# Worked example: minimum optical phonon frequency and bulk modulus of crystals of space group P-42_1m

The table below lists the calculated minimum optical phonon frequency and bulk modulus of 6 crystals of space group P-42_1m, obtained with PBE in VASP.

| crystal | min. optical phonon at Γ (cm⁻¹) | bulk modulus (GPa) |
|---|---|---|
| TiRuO4 | 107.77 | 234 |
| HfGeO4 | 94.86 | 202 |
| SnSiO4 | 152.49 | 205 |
| HgWTeO6 | 34.94 | 41 |
| ZrSiO4 | 36.08 | 210 |
| SiGeO4 | 189.74 | 234 |

If the rows are compared pairwise, the one with the higher minimum optical phonon frequency usually also has the higher bulk modulus. HfGeO4 runs against this trend. Its minimum optical phonon frequency is higher than that of ZrSiO4 (94.86 cm⁻¹ against 36.08 cm⁻¹), yet its bulk modulus is lower (202 GPa against 210 GPa).